I ran LDA calculations in SIESTA for 8 single layers, and the table gives the resulting minimum direct gap and energy above the bulk.

| crystal | minimum direct gap (eV) | energy above the bulk (J/m²) |
|---|---|---|
| LiHO | 4.66 | 0.57 |
| MgAl2H8 | 4.40 | 0.46 |
| MgSn3O4 | 2.79 | 0.43 |
| Ga3P3H2 | 1.36 | 0.29 |
| ZrSn3S8 | 1.11 | 0.29 |
| Sb2TeSeS | 1.09 | 0.42 |
| Bi2Sb2Te5Se | 1.08 | 0.38 |
| ZrSeS2 | 0.65 | 0.22 |

The smallest minimum direct gap belonged to ZrSeS2 (0.65 eV) and the largest minimum direct gap to LiHO (4.66 eV). Crystals with a higher energy above the bulk mostly had a larger minimum direct gap as well.

This did not hold for Sb2TeSeS compared with Ga3P3H2. With a higher energy above the bulk of 0.42 J/m² against 0.29 J/m², Sb2TeSeS still had a smaller minimum direct gap, 1.09 eV against 1.36 eV. Averaged over the 3 crystals that contain hydrogen, the minimum direct gap was 3.47 eV. For the others the mean was 1.34 eV.